This brief covers 10 crystals that contain silver. The effective electron mass and minimum direct gap in the table come from my r2SCAN calculations in VASP. Before these calculations, all structures were relaxed with PBE. I took the mean atomic mass from the formula, not from the calculations.

```json
[
  {"crystal": "CuAgCl2", "structure": "P3m1", "mean atomic mass (u)": 60.6, "electron mass (mₑ)": 0.27, "minimum direct gap (eV)": 0.58},
  {"crystal": "Ag3I2Br", "structure": "P-3m1", "mean atomic mass (u)": 109.6, "electron mass (mₑ)": 0.19, "minimum direct gap (eV)": 1.53},
  {"crystal": "AgSbS2", "structure": "C2/c", "mean atomic mass (u)": 73.4, "electron mass (mₑ)": 0.61, "minimum direct gap (eV)": 1.73},
  {"crystal": "RbAgO", "structure": "I4/mmm", "mean atomic mass (u)": 69.8, "electron mass (mₑ)": 0.58, "minimum direct gap (eV)": 1.77},
  {"crystal": "Ag2Si2O5", "structure": "P2", "mean atomic mass (u)": 39.1, "electron mass (mₑ)": 0.57, "minimum direct gap (eV)": 1.89},
  {"crystal": "AlAgO2", "structure": "R3m", "mean atomic mass (u)": 41.7, "electron mass (mₑ)": 0.35, "minimum direct gap (eV)": 2.03},
  {"crystal": "Li4AgF5", "structure": "R-3m", "mean atomic mass (u)": 23.1, "electron mass (mₑ)": 1.71, "minimum direct gap (eV)": 2.84},
  {"crystal": "Ti2AgSbO6", "structure": "R3", "mean atomic mass (u)": 42.1, "electron mass (mₑ)": 1.40, "minimum direct gap (eV)": 2.86},
  {"crystal": "LiAgSO4", "structure": "P6_3", "mean atomic mass (u)": 30.1, "electron mass (mₑ)": 0.61, "minimum direct gap (eV)": 3.26},
  {"crystal": "Li4AgI5", "structure": "R-3m", "mean atomic mass (u)": 77.0, "electron mass (mₑ)": 0.66, "minimum direct gap (eV)": 3.39}
]
```

I find the largest minimum direct gap for Li4AgI5 (3.39 eV) and the smallest for CuAgCl2 (0.58 eV). Crystals with a larger minimum direct gap mostly have a larger effective electron mass as well, though not in every case. I note an exception in AlAgO2 and AgSbS2. The minimum direct gap is 2.03 eV for AlAgO2 and 1.73 eV for AgSbS2, and the effective electron mass is 0.35 mₑ and 0.61 mₑ, so the effective electron mass of AlAgO2 is smaller. The tendency also fails for LiAgSO4 and Li4AgF5. I get 3.26 eV and 2.84 eV for the minimum direct gap, so LiAgSO4 has the larger minimum direct gap, but I get 0.61 mₑ and 1.71 mₑ for the effective electron mass, so its effective electron mass is smaller. For the 3 entries that contain lithium, the mean minimum direct gap comes to 3.16 eV. For the others it is 1.77 eV.